**Calculated density and volume per atom for crystals of space group P4/mmm**

15 crystals of space group P4/mmm were calculated with r2SCAN in VASP. The table gives their density and volume per atom. Unlike the other columns, mean atomic mass follows directly from the formula.

```
crystal    density (g/cm³)  volume per atom (Å³)  mean atomic mass (u)
HgTe                  10.0                 27.35                 164.1
La2AsN                 6.2                 24.74                  91.7
NaScSe2                4.3                 21.76                  56.5
PtBr                  12.1                 18.91                 137.5
YbBiSb2O4              7.8                 18.39                  86.2
AgAu                  14.5                 17.40                 152.4
TiPd                   8.3                 15.40                  77.1
CaSnF4                 4.4                 14.90                  39.1
TiSi                   4.4                 14.32                  38.0
FePt                  15.0                 13.92                 125.5
CaF2                   3.2                 13.64                  26.0
NiGe                   8.7                 12.58                  65.7
CoP                    6.8                 11.02                  45.0
BN                     2.2                  9.52                  12.4
B                      2.0                  8.86                  10.8
```

The volume per atom and the mean atomic mass tend to increase together across the table. The trend breaks for NaScSe2 and FePt. Although the volume per atom of NaScSe2 is larger, at 21.76 Å³ against 13.92 Å³, its mean atomic mass of 56.5 u is lower than the 125.5 u of FePt. Another case is La2AsN against AgAu. The volume per atom is 24.74 Å³ for La2AsN and 17.40 Å³ for AgAu, so La2AsN has the larger volume per atom. Its mean atomic mass, however, is lower, at 91.7 u compared with 152.4 u for AgAu. The volume per atom is largest for HgTe at 27.35 Å³ and smallest for B at 8.86 Å³.